## Computed values for crystals of three elements: Young's modulus and longitudinal speed of sound

For 12 crystals of three elements, we collect here the Young's modulus and longitudinal speed of sound as calculated with PBE using CP2K.

```
crystal                    Young's modulus (GPa)  longitudinal speed of sound (km/s)
ZrTaC2 (P4/mmm)                              495                                 7.3
Si2N2O (Cmc2_1)                              219                                 9.3
TiGeO3 (cubic perovskite)                    218                                 7.8
Al4PN3 (P-43m)                               215                                 9.4
TiNiSb (half-Heusler)                        147                                 5.3
InBP2 (P-4m2)                                137                                 6.2
BiVO4 (P2/m)                                 134                                 5.6
AlGaCo (half-Heusler)                        114                                 5.5
Al4BiP3 (Amm2)                                97                                 5.7
AlGaAu (half-Heusler)                         75                                 3.8
KAsS2 (R-3m)                                  72                                 5.2
SrGa2Pd2 (I4/mmm)                             42                                 3.5
```

Of all entries, ZrTaC2 shows the highest Young's modulus, 495 GPa, and SrGa2Pd2 the lowest, 42 GPa. The longitudinal speed of sound and the Young's modulus tend to rise together, with a higher longitudinal speed of sound generally accompanied by a higher Young's modulus. Still, there are departures from the trend, such as Al4PN3 and ZrTaC2. Here Al4PN3 has the higher longitudinal speed of sound, at 9.4 km/s against 7.3 km/s, while its Young's modulus is lower, at 215 GPa against 495 GPa. Taken as a group, the 3 crystals that contain gallium show a mean Young's modulus of 77 GPa. For the remaining crystals the mean is 193 GPa.